# Summary of density and mean nearest-neighbour distance across crystals that contain nitrogen

Calculated density and mean nearest-neighbour distance for 9 crystals that contain nitrogen are tabulated here. Method: LAK, program: VASP. Unlike the other columns, the mean atomic mass needs no calculation: the formula fixes it.

```json
[
  {"crystal": "KCSN", "structure": "Pbcm", "density (g/cm³)": 2.0, "mean atomic mass (u)": 24.29, "mean nearest-neighbour distance (Å)": 1.7309},
  {"crystal": "SrBe2N2", "structure": "I4/mcm", "density (g/cm³)": 3.7, "mean atomic mass (u)": 26.73, "mean nearest-neighbour distance (Å)": 1.8691},
  {"crystal": "InAlN2", "structure": "R3m", "density (g/cm³)": 5.3, "mean atomic mass (u)": 42.45, "mean nearest-neighbour distance (Å)": 1.9600},
  {"crystal": "InAlN2", "structure": "Pmn2_1", "density (g/cm³)": 5.4, "mean atomic mass (u)": 42.45, "mean nearest-neighbour distance (Å)": 1.9557},
  {"crystal": "ZnGeN2", "structure": "P3m1", "density (g/cm³)": 5.7, "mean atomic mass (u)": 41.51, "mean nearest-neighbour distance (Å)": 1.8969},
  {"crystal": "V3MoN4", "structure": "P-6m2", "density (g/cm³)": 6.9, "mean atomic mass (u)": 38.10, "mean nearest-neighbour distance (Å)": 2.1003},
  {"crystal": "InN", "structure": "WC type", "density (g/cm³)": 7.9, "mean atomic mass (u)": 64.41, "mean nearest-neighbour distance (Å)": 2.3853},
  {"crystal": "TaV2N3", "structure": "R32", "density (g/cm³)": 9.4, "mean atomic mass (u)": 54.14, "mean nearest-neighbour distance (Å)": 2.1227},
  {"crystal": "Ta3CN2", "structure": "R32", "density (g/cm³)": 14.3, "mean atomic mass (u)": 97.15, "mean nearest-neighbour distance (Å)": 2.2556}
]
```

Of all entries, InN has the largest mean nearest-neighbour distance at 2.3853 Å, while KCSN has the smallest at 1.7309 Å. In most cases a larger mean nearest-neighbour distance comes with a higher density. The comparison between InAlN2 (R3m) and ZnGeN2 breaks the pattern. The mean nearest-neighbour distance is 1.9600 Å for InAlN2 (R3m) and 1.8969 Å for ZnGeN2, but the density of InAlN2 (R3m), 5.3 g/cm³, is lower than the 5.7 g/cm³ found for ZnGeN2.